Computed distance to the site's neighbours and change in volume per atom of point defects in crystals that contain aluminium

We calculated the distance to the site's neighbours and change in volume per atom of 10 point defects in crystals that contain aluminium. The method was PET-OMat-S, and the program was UPET 0.3.1. The results are in the table.

\begin{tabular}{lrrrr}
\hline
crystal & crystal structure & defect & mean distance to neighbours (Å) & change in volume (\%) \\
\hline
Al2GaInN4 & P-42m & Ge-doped, cell of 32 atoms & 1.91 & -2.252 \\
Al2GaN3 & P3m1 & Hg-doped, cell of 24 atoms & 2.21 & 3.764 \\
AlFe & CsCl type & Si-doped, cell of 32 atoms & 2.39 & -0.731 \\
Sc2AlN3 & P-3m1 & 8.33\% Si & 2.41 & 7.450 \\
AlP & zinc blende & Mo-doped, cell of 54 atoms & 2.41 & 0.178 \\
Al3InAs3P & R3m & Se-doped, cell of 48 atoms & 2.59 & 0.244 \\
AlGa4As5 & R3m & Cd-doped, cell of 40 atoms & 2.60 & 0.971 \\
TiTaAl2Ru2 & Pmm2 & 25\% Co & 2.60 & -1.789 \\
Al5Mo & R-3c & 25\% W & 2.79 & 0.054 \\
Al2Ga3InSb6 & P3m1 & 25\% Hg & 2.83 & 1.156 \\
\hline
\end{tabular}

Of all the crystals, Al2Ga3InSb6 with 25% Hg reached the largest distance to the site's neighbours: 2.83 Å. Ge-doped Al2GaInN4 had the smallest distance to the site's neighbours: 1.91 Å. Knowing the change in volume per atom did not help to predict the distance to the site's neighbours here. The two were not clearly related. Among the crystals that contain nitrogen, 3 in all, the distance to the site's neighbours averaged 2.18 Å. The remaining crystals averaged 2.60 Å.